### Computed defect formation energy, maximum shift of a host atom and outward shift of the neighbours of selected point defects in crystals that contain gallium

This table holds calculated defect formation energy, maximum shift of a host atom and outward shift of the neighbours for 15 point defects in crystals that contain gallium. The calculations used PBE as implemented in GPAW.

```
crystal    crystal structure                                                                                defect  defect formation energy (eV)  max. shift of a host atom (Å)  mean outward shift of neighbours (Å)
Ga2SbAs                 Pmm2                                  Ga vacancy (next to 3 As and 1 Sb), cell of 23 atoms                          2.52                          0.865                                  -0.3
LiGaSe2                  R3m                                                          Ga vacancy, cell of 27 atoms                          3.24                          1.386                                  -0.3
TiZnGa2               P4/mmm                                                   Zn-on-Ti antisite, cell of 32 atoms                          2.58                          0.086                                   0.0
Ga2TeS2               I4_1md                                                          Ga vacancy, cell of 29 atoms                          2.77                          1.143                                  -0.3
GaInCu2S4                I-4                                            Cu vacancy (site 1 of 2), cell of 31 atoms                          0.73                          0.076                                   0.0
GaBAs2                   R3m                                                   As-on-Ga antisite, cell of 28 atoms                          1.79                          0.260                                   0.1
AlGa5As6                P3m1                                     As-on-Ga antisite (site 5 of 5), cell of 36 atoms                          1.76                          0.183                                   0.1
Ga2Ag                 P4/mmm                                                          Ag vacancy, cell of 23 atoms                          0.28                          0.155                                  -0.1
Sc3Ga8Au3               Immm                                           Au vacancy (10-fold site), cell of 27 atoms                          0.33                          0.450                                  -0.1
GaInBiAs                Pmm2          In-on-Bi antisite, +2.4% biaxial strain in the (100) plane, cell of 32 atoms                          0.22                          0.384                                  -0.1
GaAs             zinc blende                                                   As-on-Ga antisite, cell of 32 atoms                          1.23                          0.117                                   0.1
YGa2                  P6/mmm                                                           Y vacancy, cell of 23 atoms                          1.74                          0.038                                   0.0
AlGa3P4                 P3m1                                             P vacancy (site 3 of 4), cell of 31 atoms                          3.24                          0.185                                  -0.1
GaAlAs2                 P3m1  Al vacancy (site 1 of 2), +2.4% biaxial strain in the (0001) plane, cell of 31 atoms                          3.62                          0.128                                   0.0
LiGaS2                   R3m                                                          Ga vacancy, cell of 27 atoms                          4.32                          0.377                                   0.1
```

- The In-on-Bi antisite in GaInBiAs sits at the bottom in defect formation energy with 0.22 eV. The Ga vacancy in LiGaS2 sits at the top with 4.32 eV.
- No clear relation between the maximum shift of a host atom and the defect formation energy is seen in this table.
- Although the In-on-Bi antisite in GaInBiAs and the Ga vacancy in LiGaS2 are close in maximum shift of a host atom (0.384 Å and 0.377 Å), the defect formation energy of the In-on-Bi antisite in GaInBiAs is 0.22 eV and that of the Ga vacancy in LiGaS2 is 4.32 eV.

Neutral defects only. The reference for exchanged atoms is the pure elements.